## Table of maximum shift of a host atom, defect formation energy and outward shift of the neighbours for point defects in crystals that contain niobium

Below are calculated maximum shift of a host atom, defect formation energy and outward shift of the neighbours for 17 point defects in crystals that contain niobium. Method: r2SCAN+D3(BJ), program: unnamed code.

| crystal | crystal structure | defect | max. shift of a host atom (Å) | defect formation energy (eV) | mean outward shift of neighbours (Å) |
|---|---|---|---|---|---|
| NbW3Se8 | Pmm2 | Nb-on-W antisite (site 1 of 3), cell of 24 atoms | 0.082 | −1.038 | 0.038 |
| Nb2SeS3 | P3m1 | S-on-Se antisite (site 1 of 2), cell of 36 atoms | 0.041 | −0.465 | −0.039 |
| NbSeS | Pm | Se-on-S antisite (site 2 of 2), cell of 36 atoms | 0.039 | 0.456 | 0.029 |
| Nb6BC3 | Amm2 | C vacancy (next to 1 B), cell of 29 atoms | 0.073 | 1.309 | 0.008 |
| Nb10Si6C | P-31m | Si-on-Nb antisite (site 1 of 3), cell of 34 atoms | 0.137 | 1.736 | −0.046 |
| NbCuPd6 | P4/mmm | Cu-on-Nb antisite, cell of 32 atoms | 0.012 | 2.114 | −0.001 |
| Nb3CN2 | P-6m2 | C vacancy, cell of 23 atoms | 0.032 | 2.154 | 0.031 |
| NaLiNb2O6 | R3 | Nb-on-Na antisite, cell of 40 atoms | 0.369 | 2.377 | −0.173 |
| TaNb3Se8 | P2/m | Se vacancy (site 4 of 4), cell of 23 atoms | 0.399 | 2.957 | 0.332 |
| NbWSeS3 | Cm | S vacancy (site 6 of 6), cell of 23 atoms | 0.194 | 3.396 | −0.147 |
| Nb3AlC2 | P6_3/mmc | Al vacancy, cell of 47 atoms | 0.082 | 3.475 | −0.013 |
| Nb2WCN2 | P3m1 | C vacancy, cell of 23 atoms | 0.021 | 3.519 | 0.007 |
| Nb3Mo13 | Pm-3m | Nb vacancy, cell of 31 atoms | 0.043 | 3.948 | −0.043 |
| HfNb2SnS8 | P3m1 | S vacancy (site 2 of 8), cell of 47 atoms | 0.026 | 4.366 | 0.003 |
| NbWSe4 | P-6m2 | Nb vacancy, cell of 53 atoms | 0.138 | 4.893 | 0.069 |
| TiNbAl2Ru4 | R-3m | Al vacancy, cell of 31 atoms | 0.038 | 5.670 | 0.006 |
| NbW2MoS8 | Pmm2 | W vacancy (site 2 of 2), cell of 23 atoms | 0.099 | 6.879 | 0.045 |

The W vacancy in NbW2MoS8 has the highest defect formation energy in the table at 6.879 eV, and the Nb-on-W antisite in NbW3Se8 the lowest at −1.038 eV. Within this table, knowing the defect formation energy doesn't help much in guessing the outward shift of the neighbours.